# Volume per atom and shear modulus of crystals that contain silver

We calculated the volume per atom and shear modulus of 10 crystals that contain silver with PBE, using VASP, and collect the values below.

```
crystal      structure  volume per atom (Å³)  shear modulus (GPa)
Na3AgI4          P-43m                  43.2                 2.73
K4AgAuBi2         C2/m                  36.7                 7.35
CsKGaAgF6        F-43m                  17.2                 9.57
Rb3K3Ag2O2       P-4m2                  34.0                 9.68
Li2MgAg         P4/mmm                  17.9                14.95
In3NiAg           P3m1                  20.7                26.75
MgAg3       Cu3Au type                  18.0                27.40
NiAg3       Cu3Au type                  16.0                29.59
TaNbAg2O6           R3                  12.5                35.55
FeAg            P4/mmm                  15.0                44.04
```

- Na3AgI4 reaches the largest volume per atom in the table (43.2 Å³), while TaNbAg2O6 has the smallest (12.5 Å³).
- Crystals with a larger volume per atom mostly have a lower shear modulus.
- Compare In3NiAg and CsKGaAgF6: the volume per atom is 20.7 Å³ for In3NiAg and 17.2 Å³ for CsKGaAgF6, while the shear modulus is 26.75 GPa and 9.57 GPa. Against the tendency, the shear modulus of In3NiAg is higher.